We begin with a table of 8 crystals of space group Pna2_1. It shows the mean nearest-neighbour distance and lattice parameter b of each crystal, calculated in UPET 0.3.1 with PET-MAD-S 1.6+D3(BJ).

| crystal | mean nearest-neighbour distance (Å) | b (Å) |
|---|---|---|
| ZnSiN2 | 1.81 | 6.237 |
| ZnGeN2 | 1.89 | 6.398 |
| MgSiN2 | 1.82 | 6.432 |
| InAlN2 | 1.95 | 6.627 |
| ZnSnN2 | 2.04 | 6.714 |
| ScAlN2 | 1.93 | 6.738 |
| ScInN2 | 2.11 | 7.105 |
| InAgS2 | 2.48 | 8.253 |

In most cases, a crystal whose lattice parameter b is larger also has a mean nearest-neighbour distance that is larger. The tendency does not hold for every pair. Compare MgSiN2 and ZnGeN2: MgSiN2 has the larger lattice parameter b (6.432 Å against 6.398 Å), while its mean nearest-neighbour distance is smaller (1.82 Å against 1.89 Å). In the series ZnSiN2 1.81 Å, ZnGeN2 1.89 Å, ZnSnN2 2.04 Å, a single element is replaced by the next one down its group, and each replacement raises the mean nearest-neighbour distance. The mean nearest-neighbour distance ranges from 1.81 Å for ZnSiN2 to 2.48 Å for InAgS2.